Band gaps for a set of crystals with the zinc-blende structure

Given below are band gaps of 10 crystals with the zinc-blende structure, as calculated with PBE0 using VASP 6.6.1. The mean atomic mass is not a calculated result. It follows from the formula.

```
crystal  mean atomic mass (u)  band gap (eV)
GaSb                    95.74            1.4
PbO                    111.60            1.8
InP                     72.90            2.1
GaN                     41.87            3.7
ZnS                     48.72            4.0
AlN                     20.49            5.3
NaI                     74.95            5.5
CsBr                   106.41            5.8
RbBr                    82.69            5.9
KBr                     59.50            6.1
```

Knowing the mean atomic mass of a crystal here says little about its band gap. The mean band gap is 5.9 eV for the 3 crystals that contain bromine and 3.4 eV for all others.